### Crystals of two elements: elastic constant C44, mean nearest-neighbour distance and density of states near the Fermi level

The table below lists the elastic constant C44, mean nearest-neighbour distance and density of states near the Fermi level of 14 crystals of two elements, all calculated with PBEsol in VASP.

```
crystal     structure  C44 (GPa)  mean nearest-neighbour distance (Å)  DOS within 0.2 eV of the Fermi level (states/eV per atom)
ZrSe          WC type      132.4                                 2.72                                                       0.10
Ir2Sb    antifluorite       63.9                                 2.60                                                       0.33
Li3Zn           Fm-3m       22.0                                 2.74                                                       0.45
Hf3Pd5         P4/mmm       58.6                                 2.75                                                       0.49
TiMo2     cubic Laves       77.6                                 2.74                                                       0.58
MnSi2          P4/mmm      110.7                                 2.33                                                       0.61
WAs            I4_1md       80.5                                 2.55                                                       0.63
TaAl2          P6/mmm       88.9                                 2.64                                                       0.64
FeN       zinc blende      109.1                                 1.81                                                       0.65
Co3W       Cu3Au type      208.4                                 2.51                                                       0.76
LuCd        CsCl type       54.4                                 3.13                                                       0.79
HfFe2     cubic Laves       98.8                                 2.57                                                       0.81
Mg3Sc      Cu3Au type       45.0                                 3.17                                                       0.90
CoRu           P4/mmm      233.5                                 2.54                                                       1.39
```

The elastic constant C44 ranges from 22.0 GPa for Li3Zn up to 233.5 GPa for CoRu. Crystals with a larger mean nearest-neighbour distance mostly have a lower elastic constant C44. Not every pair follows this. Although ZrSe has a larger mean nearest-neighbour distance than WAs (2.72 Å against 2.55 Å), its elastic constant C44 is higher (132.4 GPa against 80.5 GPa). ZrSe and Li3Zn have nearly the same mean nearest-neighbour distance (2.72 Å and 2.74 Å), but clearly different elastic constants C44 (132.4 GPa and 22.0 GPa).